Crystals that contain oxygen: Poisson's ratio, static permittivity and density

The table below lists the Poisson's ratio, static permittivity and density of 8 crystals that contain oxygen, all calculated with PBEsol in VASP.

| crystal | Poisson's ratio | static relative permittivity | density (g/cm³) |
|---|---|---|---|
| CaCrO4 (I4_1/amd) | 0.3314 | 8.5 | 3.2 |
| Mg3SeO6 (R-3) | 0.2541 | 9.1 | 4.0 |
| YAlO3 (P3m1) | 0.3482 | 13.4 | 4.6 |
| SrO (rock salt) | 0.2369 | 19.2 | 5.1 |
| Sc2TaNbO8 (P2) | 0.3270 | 24.8 | 5.9 |
| Ta2PbO6 (P-31m) | 0.3101 | 33.4 | 8.5 |
| Ba2ZrO4 (I4/mmm) | 0.2868 | 36.1 | 6.1 |
| HfSi2GeO8 (Pmmm) | 0.2671 | 41.1 | 6.3 |

If we order the crystals by density, the static permittivity mostly increases along the list as well. A case that runs against it is Ta2PbO6, whose density of 8.5 g/cm³ exceeds the 6.1 g/cm³ of Ba2ZrO4, while its static permittivity of 33.4 is lower than the value for Ba2ZrO4, 36.1. Of the crystals in the table, Ta2PbO6 has the highest density, 8.5 g/cm³, and CaCrO4 the lowest, 3.2 g/cm³.